### The mean nearest-neighbour distance, density of states near the Fermi level and work function of films that contain titanium

The table lists the mean nearest-neighbour distance, density of states near the Fermi level and work function of 16 films that contain titanium, calculated with LDA in the unnamed code.

| crystal | crystal structure | film | mean nearest-neighbour distance (Å) | DOS within 0.2 eV of the Fermi level (states/eV per atom) | work function (eV) |
|---|---|---|---|---|---|
| Ti4Ta(10-10) | – | 13 Å, Ta at the surface | 2.66 | 1.373 | 4.4 |
| Ti3Nb3S2O10(010) | – | 10 Å, S at the surface | 1.98 | 0.548 | 5.3 |
| TiAg(110) | P4/nmm | 6.0 Å | 2.73 | 1.213 | 4.4 |
| TiTaSi2(010) | Cmmm | 11.1 Å | 2.55 | 0.592 | 4.2 |
| TiNbO4(010) | – | 10 Å, O at the surface | 1.91 | 0.554 | 4.4 |
| Ti3Ir3S2O10(100) | – | 10 Å, S at the surface | 1.98 | 0.608 | 6.4 |
| Ti2CoCu(010) | P2_1/m | 7.5 Å | 2.33 | 1.036 | 3.9 |
| Ti3Ir3Se2O10(100) | – | 10 Å, Se at the surface | 2.00 | 0.609 | 6.0 |
| TiVO4(100) | Cmmm | 9.6 Å | 1.83 | 0.397 | 6.1 |
| Ti2O3(0001) | R-3c | 11.5 Å | 1.92 | 0.843 | 3.4 |
| Ti2Ta3NbSi6(100) | – | 10 Å, Nb at the surface | 2.54 | 0.661 | 4.3 |
| TiIrO4(100) | – | 10 Å, O at the surface | 1.90 | 0.609 | 6.2 |
| TiTaNbC3(11-20) | P3m1 | 9.3 Å | 2.11 | 0.369 | 4.2 |
| TiGe2(100) | Fddd | 6.2 Å | 2.52 | 0.882 | 4.3 |
| Ti4Nb(10-10) | – | 13 Å, Nb at the surface | 2.66 | 1.411 | 4.3 |
| Ti2Ta5W7(100) | – | 11 Å, Ti at the surface | 2.67 | 1.087 | 4.0 |

In most pairs of crystals, the one whose density of states near the Fermi level is higher also has the larger mean nearest-neighbour distance. TiIrO4(100) has a higher density of states near the Fermi level than TiTaNbC3(11-20) (0.609 states/eV per atom against 0.369 states/eV per atom), yet its mean nearest-neighbour distance is smaller, at 1.90 Å against 2.11 Å. Ti4Nb(10-10) shows the highest density of states near the Fermi level in the table (1.411 states/eV per atom), while TiTaNbC3(11-20) shows the lowest density of states near the Fermi level (0.369 states/eV per atom). Of the entries, 7 contain oxygen. Their density of states near the Fermi level averages 0.595 states/eV per atom, against 0.958 states/eV per atom for the others.